### Lattice parameter c, shear modulus and transverse speed of sound computed for crystals of space group Cmc2_1 that contain tin

The table below gives the lattice parameter c, shear modulus and transverse speed of sound of 6 crystals of space group Cmc2_1 that contain tin. All values come from PET-MAD-S 1.6 calculations carried out in UPET.

| crystal | c (Å) | shear modulus (GPa) | transverse speed of sound (km/s) |
|---|---|---|---|
| GeSn3C2 | 6.334 | 52.41 | 2.85 |
| Ba2SnAs2 | 7.152 | 18.48 | 1.85 |
| Ag2SnSeS2 | 6.826 | 9.09 | 1.33 |
| SiGe3Sn2 | 6.898 | 37.07 | 2.69 |
| Ag2SnTe2Se | 7.306 | 10.04 | 1.31 |
| Si2Ge3Sn | 6.679 | 43.58 | 3.07 |

Ag2SnTe2Se shows the largest lattice parameter c in the table (7.306 Å), while GeSn3C2 shows the smallest (6.334 Å). As a rule, though not without exception, the crystals with the higher transverse speed of sound show the smaller lattice parameter c. One exception concerns Ba2SnAs2 and Ag2SnSeS2: Ba2SnAs2 has the higher transverse speed of sound, 1.85 km/s compared with 1.33 km/s, but its lattice parameter c, 7.152 Å, is larger than the 6.826 Å of Ag2SnSeS2.